### Crystals that contain indium, calculated bulk moduli

The bulk moduli given here for 11 crystals that contain indium were calculated, with PBEsol as the method and the unnamed code as the code. The column with the mean atomic mass needs no calculation, since the formula fixes it.

\begin{tabular}{lrr}
\hline
crystal & mean atomic mass (u) & bulk modulus (GPa) \\
\hline
InGaAs2 (R3m) & 84 & 61 \\
Pd3In (Pm-3m) & 109 & 173 \\
In2Bi (P-6m2) & 146 & 46 \\
In3SbTe2 (Immm) & 120 & 52 \\
Ti3InC (Pm-3m) & 54 & 160 \\
InBi (F-43m) & 162 & 36 \\
CuInS2 (chalcopyrite) & 61 & 76 \\
AgInTe2 (R-3m) & 119 & 62 \\
Pt3In (Pm-3m) & 175 & 228 \\
RhIn (Pm-3m) & 109 & 175 \\
V2InC (P6\_3/mmc) & 57 & 171 \\
\hline
\end{tabular}

In this table, the bulk modulus and the mean atomic mass show no clear relation. The bulk modulus barely separates Pd3In and V2InC, at 173 GPa and 171 GPa. The mean atomic mass does: 109 u against 57 u.